Given: the band gaps of 9 crystals that contain lutetium, as calculated with PBEsol in FLEUR. Before these calculations, the crystal structures were relaxed with HSE06. The mean atomic mass follows directly from the formula and is not a calculated value.

\begin{tabular}{lrr}
\hline
crystal & mean atomic mass (u) & band gap (eV) \\
\hline
LaLuAl2O6 (P4/mmm) & 46.38 & 3.2 \\
Lu4GeSnTe2 (I-4) & 143.30 & 0.3 \\
LaLuAl2O6 (P-3m1) & 46.38 & 3.2 \\
LuGaO3 (cubic perovskite) & 58.54 & 3.0 \\
Lu2CdSiO6 (R-3) & 58.64 & 3.1 \\
Lu2ScAlO6 (C2/m) & 51.79 & 3.8 \\
LuMgNO (P4/mmm) & 57.32 & 0.8 \\
LuYN2 (P-3m1) & 72.97 & 0.0 \\
Lu2GeTe (I-42d) & 137.54 & 0.4 \\
\hline
\end{tabular}

The largest band gap belongs to Lu2ScAlO6, at 3.8 eV, and the smallest band gap to LuYN2, at 0.0 eV. Where the mean atomic mass is higher, the band gap tends to be smaller. An exception: Lu2CdSiO6 has a higher mean atomic mass than LuMgNO (58.64 u against 57.32 u), and still its band gap of 3.1 eV is larger than that of LuMgNO, 0.8 eV.